# Density of states near the Fermi level and net spin moment per atom of films with (001) faces

Listed below are density of states near the Fermi level and net spin moment per atom of 19 films with (001) faces. Every value was calculated with r2SCAN using the unnamed code. The crystal structures were relaxed beforehand with another method, PBEsol.

\begin{tabular}{lrrrr}
\hline
crystal & crystal structure & film & DOS within 0.2 eV of the Fermi level (states/eV per atom) & net moment per atom (μB) \\
\hline
Fe(001) & – & 14 Å, Fe at the surface & 0.781 & 2.68 \\
Fe3Co(001) & – & 14 Å, Co at the surface & 0.779 & 2.44 \\
FeCo4Ru(001) & – & 8 Å, Ru at the surface & 0.866 & 1.72 \\
AlCoRu(001) & – & 8 Å, Ru at the surface & 0.719 & 1.22 \\
FeGe(001) & P2\_13 & 6.9 Å & 0.584 & 1.04 \\
MnSi(001) & P2\_13 & 11.2 Å & 0.570 & 1.02 \\
CoPtRh2(001) & – & 8 Å, Pt at the surface & 1.010 & 0.90 \\
CoCu(001) & P2/m & 18.2 Å & 0.506 & 0.89 \\
Al2Co3Ag(001) & – & 12 Å, Ag at the surface & 0.702 & 0.60 \\
NiPd(001) & C2/m & 17.3 Å & 0.969 & 0.59 \\
AlCo(001) & C2/m & 15.5 Å & 0.551 & 0.47 \\
CoCu3(001) & Cmcm & 7.0 Å & 0.506 & 0.47 \\
AlGaCo(001) & – & 8 Å, Ga at the surface & 0.293 & 0.43 \\
CrB(001) & Cmcm & 5.8 Å & 0.540 & 0.38 \\
Fe2MoB4(001) & Immm & 18.7 Å & 0.377 & 0.38 \\
VInO3(001) & Pnma & 10.4 Å & 0.282 & 0.30 \\
NbVSe4(001) & P2\_1/c & 11.5 Å & 0.418 & 0.26 \\
FeNi3Si4(001) & – & 9 Å, Fe at the surface & 0.383 & 0.18 \\
Sr2VO4(001) & I4/mmm & 18.8 Å & 0.317 & 0.14 \\
\hline
\end{tabular}

Crystals with a higher density of states near the Fermi level mostly have a larger net spin moment per atom as well, though not without exceptions. Against the trend, the net spin moment per atom of NiPd(001) (0.59 μB) is smaller than that of FeGe(001) (1.04 μB), even though the density of states near the Fermi level of NiPd(001) is higher, 0.969 states/eV per atom against 0.584 states/eV per atom. The 6 crystals that contain iron have a mean net spin moment per atom of 1.41 μB, the others one of 0.59 μB. At the top of the range, Fe(001) reaches a net spin moment per atom of 2.68 μB. At the bottom stands Sr2VO4(001) with 0.14 μB.